This table summarizes mean nearest-neighbour distance and density of 6 crystals with the antifluorite structure, as computed at the PBE level with GPAW. The formula alone determines the mean atomic mass listed in the table.

```
crystal	mean atomic mass (u)	mean nearest-neighbour distance (Å)	density (g/cm³)
Li2O	10	2.024	1.942
Na2O	21	2.420	2.357
K2O	31	2.805	2.301
V2Co	54	2.407	6.215
Ag2O	77	2.506	7.941
Sn2Pb	148	3.229	7.125
```

The highest density in the table belongs to Ag2O (7.941 g/cm³), the lowest to Li2O (1.942 g/cm³). Where the mean atomic mass is higher, the density is usually higher too.

An exception is K2O, whose mean atomic mass of 31 u exceeds that of Na2O (21 u), yet whose density (2.301 g/cm³) is lower than that of Na2O (2.357 g/cm³). Density is not monotonic along Li2O 1.942 g/cm³, Na2O 2.357 g/cm³, K2O 2.301 g/cm³, where a single element moves down its group. Compared with measurements, PBE usually gives slightly larger volumes and therefore slightly lower densities.